Crystals that contain chlorine: band gaps

Below are 7 crystals that contain chlorine. The band gaps shown for them are LDA results from Quantum ESPRESSO 7.5. Before these calculations, the crystal structures had been relaxed. The method for that was PBEsol. Keep in mind that the mean atomic mass is not computed. It is fixed by the formula.

```
crystal,structure,mean atomic mass (u),band gap (eV)
CsRbICl,P4mm,95.18,3.8
Cs2HgCl4,P2_1,86.89,2.7
CsCl,rock salt,84.18,4.6
Hg3PClO4,P2_13,81.35,2.4
K2PdBr3Cl,Amm2,65.68,1.1
K2PtCl6,Fm-3m,54.00,1.6
Li5BrCl4,Immm,25.64,5.4
```

Sorting by mean atomic mass does not sort the band gap. The two look unrelated in this set of crystals. In the table, Li5BrCl4 has the largest band gap. That value is 5.4 eV. At the other end sits K2PdBr3Cl, with 1.1 eV.